The entries of the following table give the distance to the site's neighbours, substitution energy and change in volume per atom of 8 point defects in crystals that contain bismuth, as computed with PET-OMat-S+D3(BJ) in UPET.

| crystal | crystal structure | defect | mean distance to neighbours (Å) | substitution energy (eV) | change in volume (%) |
|---|---|---|---|---|---|
| Mg6BiSbAs2 | Fmm2 | Si-doped, cell of 50 atoms | 2.603 | 1.513 | −0.51 |
| BiSb3Te6 | P1 | Cl-doped, cell of 30 atoms | 3.192 | −1.133 | −1.20 |
| InBi3Se6 | Cm | Ge-doped, cell of 30 atoms | 2.884 | 0.492 | −2.04 |
| BiSbSe2Br2 | P2_1/m | S-doped, cell of 24 atoms | 2.628 | −0.182 | −0.96 |
| LuAl2BiO6 | R3 | Sc-doped, cell of 40 atoms | 2.201 | −5.430 | −1.41 |
| BiSbSe3 | R3m | Ge-doped, cell of 35 atoms | 2.843 | 0.152 | −1.26 |
| Bi2Sb2Te3Se3 | R3m | Br-doped, cell of 40 atoms | 2.998 | −0.376 | 0.09 |
| Bi3SbTe6 | P1 | As-doped, cell of 30 atoms | 2.861 | 0.707 | −1.77 |

Of the crystals listed, Si-doped Mg6BiSbAs2 has the highest substitution energy (1.513 eV), while the lowest substitution energy belongs to Sc-doped LuAl2BiO6 (−5.430 eV). The substitution energy and the change in volume per atom do not appear to be related in any consistent way for these crystals. Here the defects carry no charge, and each energy refers to exchange of atoms with the pure elements.